For this table I ran GPAW 26.7.0 with PBE on 7 crystals of three elements and took their volume per atom, density and effective hole mass from the output.

| crystal | structure | volume per atom (Å³) | density (g/cm³) | hole mass (mₑ) |
|---|---|---|---|---|
| SiC5N8 | I-4 | 7.540 | 3.15 | 1.702 |
| Ti3GeO8 | Pmmm | 10.486 | 4.54 | 2.183 |
| SnSiO4 | I4_1/amd | 10.997 | 5.30 | 2.512 |
| CeZr3O8 | Pm-3m | 11.686 | 6.42 | 1.584 |
| YTaO4 | P2_1 | 12.126 | 7.62 | 1.882 |
| KYS2 | R-3m | 26.039 | 3.06 | 0.580 |
| Sc2GeTe4 | Cccm | 29.310 | 5.45 | 0.315 |

- The volume per atom ranges from 7.540 Å³ for SiC5N8 up to 29.310 Å³ for Sc2GeTe4.
- As far as I can see, volume per atom tends to drop as effective hole mass rises in this set.
- One case that goes against this is SnSiO4 and SiC5N8: SnSiO4 has the larger effective hole mass of the two (2.512 mₑ against 1.702 mₑ), yet its volume per atom of 10.997 Å³ is larger than the 7.540 Å³ of SiC5N8.
- I averaged the volume per atom separately: 11.324 Å³ for the 4 crystals that contain oxygen, and 20.963 Å³ for the rest.

With PBE, calculated volumes usually come out slightly too large, so the densities are slightly too low.